Calculated volume per atom and band gap on the k-point mesh for crystals of space group P4/nmm that contain fluorine

Using VASP 6.6.1 with PBE+U, we obtained the volume per atom and band gap on the k-point mesh of 13 crystals of space group P4/nmm that contain fluorine, listed in the table below. A gap below 0.1 eV counts as zero.

```
crystal    volume per atom (Å³)  gap on the k-point mesh (eV)
Li2NiOF2                    8.8                           3.9
CsRbFe2F8                  16.7                           3.6
LiNi2O2F                    9.1                           3.5
Sr2FeO3F                   14.5                           2.9
LiNiOF                      9.0                           2.6
CsRbV2F8                   17.4                           2.4
CsKV2F8                    16.4                           2.4
CsKCo2F8                   16.2                           2.3
FePb2O3F                   15.0                           2.1
Sr2CoO3F                   14.2                           1.4
Ba2VO3F                    16.3                           0.7
MnPb2O3F                   15.0                           0.0
Sr2MnO3F                   14.4                           0.0
```

Sorting the crystals by band gap on the k-point mesh gives no recognizable pattern in the volume per atom. No crystal in the table exceeds the volume per atom of CsRbV2F8, and none falls below that of Li2NiOF2. Among the 3 crystals that contain nickel, the volume per atom averages 9.0 Å³. Outside this group the average is 15.6 Å³. Whether each of these crystals can actually be made is not settled by such calculations, and some are known only on paper.